## Computed densities for crystals of two elements

Below are the densities of 16 crystals of two elements, obtained from PBE calculations in the unnamed plane-wave code. The mean atomic mass requires no calculation, since the formula alone fixes it.

| crystal | structure | mean atomic mass (u) | density (g/cm³) |
|---|---|---|---|
| Li3H2 | C2/m | 4.57 | 0.74 |
| ZnO | P6_122 | 40.69 | 3.56 |
| Al2Ga | P6/mmm | 41.23 | 3.74 |
| AlFe | Cccm | 41.41 | 5.08 |
| Ti2Cl | P6_3/mmc | 43.73 | 4.36 |
| Ge3P4 | Pm-3m | 48.83 | 4.42 |
| Be3I2 | R-3c | 56.17 | 3.40 |
| Zn4S | Im-3m | 58.72 | 5.03 |
| Ru5B3 | P-6m2 | 67.22 | 10.04 |
| SiSe4 | P4/mmm | 68.79 | 3.31 |
| Zr3B | Cu3Au type | 71.12 | 6.59 |
| Mo3C | Cu3Au type | 74.97 | 9.42 |
| Cu3Sn2 | Pm-3m | 85.61 | 6.23 |
| Cs3N | Cu3Au type | 103.18 | 4.51 |
| BiAs2 | cubic Laves | 119.61 | 8.55 |
| Re2Sb | Pnnm | 164.73 | 16.18 |

The density ranges from 0.74 g/cm³ for Li3H2 to 16.18 g/cm³ for Re2Sb. Ordered by mean atomic mass, the crystals fall roughly into the same order of density.

Compared with AlFe, SiSe4 has a higher mean atomic mass (68.79 u against 41.41 u) but a lower density (3.31 g/cm³ against 5.08 g/cm³), contrary to the trend. Although the atoms of SiSe4 are heavier than those of AlFe, SiSe4 is the less dense crystal. Density is mean atomic mass over volume per atom, and the volume per atom of SiSe4, 34.6 Å³, exceeds that of AlFe, 13.5 Å³, enough to outweigh the greater mass.